Table of density and volume per atom for crystals that contain platinum

The table covers 9 crystals that contain platinum. Their density and volume per atom were not measured but calculated, using rSCAN as implemented in VASP 6.6.1. Unlike the other columns, the mean atomic mass came directly from the formula of each crystal.

| crystal | structure | density (g/cm³) | mean atomic mass (u) | volume per atom (Å³) |
|---|---|---|---|---|
| Li2GaPt | F-43m | 8.501 | 70 | 13.610 |
| Ni2PdPtSi2Ge2 | Pm | 9.117 | 78 | 14.124 |
| Mg2PdPt | Heusler | 9.369 | 88 | 15.514 |
| Al3Pt2 | P-3m1 | 9.828 | 94 | 15.919 |
| AlPt | P2_13 | 12.710 | 111 | 14.507 |
| Pd3Pt3Si2Ge | Amm2 | 12.876 | 115 | 14.807 |
| PdPtTe4 | P-3m1 | 8.806 | 135 | 25.517 |
| AgPt | P4/mmm | 15.544 | 151 | 16.182 |
| Pt4GeSn | P-6m2 | 16.543 | 162 | 16.255 |

PdPtTe4 came out with the largest volume per atom (25.517 Å³), while Li2GaPt had the smallest (13.610 Å³). In most pairs of crystals, the one with the larger volume per atom also had the higher mean atomic mass. Not every pair followed it. Mg2PdPt had a larger volume per atom than AlPt (15.514 Å³ against 14.507 Å³), but a mean atomic mass of 88 u, which was lower than the 111 u of AlPt. Al3Pt2 and AgPt showed that a similar volume per atom (15.919 Å³ against 16.182 Å³) need not mean a similar mean atomic mass: they had 94 u and 151 u.